# Computed band gaps of crystals of space group P3_121

This log entry collects the band gaps of 9 crystals of space group P3_121, calculated at the PBE+D3(BJ) level in GPAW 26.7.0. Before these calculations, all crystal structures had been relaxed with PBEsol. The column for mean atomic mass is fixed by each formula and was not calculated.

| crystal | mean atomic mass (u) | band gap (eV) |
|---|---|---|
| SiO2 | 20 | 5.89 |
| AlPO4 | 20 | 5.80 |
| GaAsO4 | 35 | 3.32 |
| GeO2 | 35 | 3.42 |
| AlSbO4 | 35 | 2.75 |
| InAsO4 | 42 | 2.50 |
| SnO2 | 50 | 1.80 |
| HgS | 116 | 0.00 |
| HgTe | 164 | 0.36 |

Set side by side, mean atomic mass and band gap mostly run against each other, a higher mean atomic mass going with a smaller band gap. Not every pair follows the tendency. The mean atomic mass of HgTe is higher than that of HgS (164 u versus 116 u), while its band gap of 0.36 eV is larger than the 0.00 eV of HgS. Each step down the group reduces the band gap, as the series SiO2 5.89 eV, GeO2 3.42 eV, SnO2 1.80 eV shows. Looking down the band gap column, the values run from 0.00 eV for HgS to 5.89 eV for SiO2. With PBE+D3(BJ), calculated band gaps tend to come out smaller than measured values.